Computed mean nearest-neighbour distance, density of states near the Fermi level, density and formation energy of crystals of space group R-3m that contain nitrogen

The table summarizes the mean nearest-neighbour distance, density of states near the Fermi level, density and formation energy computed for 14 crystals of space group R-3m that contain nitrogen, using the r2SCAN method as implemented in the unnamed plane-wave code.

| crystal | mean nearest-neighbour distance (Å) | DOS within 0.2 eV of the Fermi level (states/eV per atom) | density (g/cm³) | formation energy (eV/atom) |
|---|---|---|---|---|
| Y2CN | 2.480 | 0.652 | 5.426 | −1.018 |
| ScVN2 | 2.113 | 0.455 | 5.270 | −1.676 |
| W3N2 | 2.171 | 0.452 | 16.970 | 0.048 |
| Ti2Nb3N5 | 2.151 | 0.434 | 7.215 | −1.459 |
| ZrTi4N5 | 2.139 | 0.406 | 5.862 | −1.914 |
| HfTi4N5 | 2.140 | 0.405 | 7.358 | −1.915 |
| Ti3AlN4 | 2.069 | 0.369 | 5.104 | −1.775 |
| Hf2AlN | 2.415 | 0.327 | 10.523 | −1.102 |
| Zr3NbC2N2 | 2.280 | 0.307 | 7.183 | −1.446 |
| LaZrN2 | 2.377 | 0.264 | 7.331 | −1.766 |
| Zr2CN | 2.321 | 0.245 | 6.880 | −1.560 |
| LuZrN2 | 2.310 | 0.233 | 9.740 | −2.036 |
| Ag5Br2N | 2.544 | 0.181 | 7.096 | 0.225 |
| CdSiN2 | 1.794 | 0.163 | 4.526 | 0.347 |

Among the crystals listed, Y2CN exhibits the highest density of states near the Fermi level, at 0.652 states/eV per atom, while CdSiN2 exhibits the lowest, at 0.163 states/eV per atom. Within this table, the density of states near the Fermi level shows no systematic dependence on the mean nearest-neighbour distance.